This table reports calculated band gap and formation energy for 10 crystals of space group C2. The calculations were made with r2SCAN in VASP. The mean atomic mass in the table is not a result of the calculations but follows from the chemical formula.

| crystal | band gap (eV) | mean atomic mass (u) | formation energy (eV/atom) |
|---|---|---|---|
| TiC3O8 | 2.957 | 17.66 | -1.4950 |
| Si3Ge5Sn2C10 | 1.536 | 40.25 | 0.2533 |
| TaNbAg2O6 | 1.947 | 58.56 | -2.1407 |
| Zr2TeS3 | 1.500 | 67.70 | -1.2778 |
| Zr2Hf3Ti2Si5 | 0.000 | 79.51 | -0.4093 |
| TaWSi2Ge2 | 0.000 | 94.37 | -0.0747 |
| Cu4AuSn | 0.000 | 94.98 | 0.0141 |
| Hg2GeSnAs2P2 | 0.000 | 100.54 | -0.0042 |
| AlIn3Ag4Te8 | 0.766 | 113.98 | -0.3881 |
| Hg6TeS5 | 0.000 | 124.29 | -0.1820 |

The table shows a general trend of lower mean atomic masses in crystals with larger band gaps. The tendency does not hold for AlIn3Ag4Te8 and Zr2Hf3Ti2Si5. The band gap is 0.766 eV for AlIn3Ag4Te8 and 0.000 eV for Zr2Hf3Ti2Si5, so it is larger for AlIn3Ag4Te8, whereas the mean atomic mass of AlIn3Ag4Te8 (113.98 u) is higher than that of Zr2Hf3Ti2Si5 (79.51 u).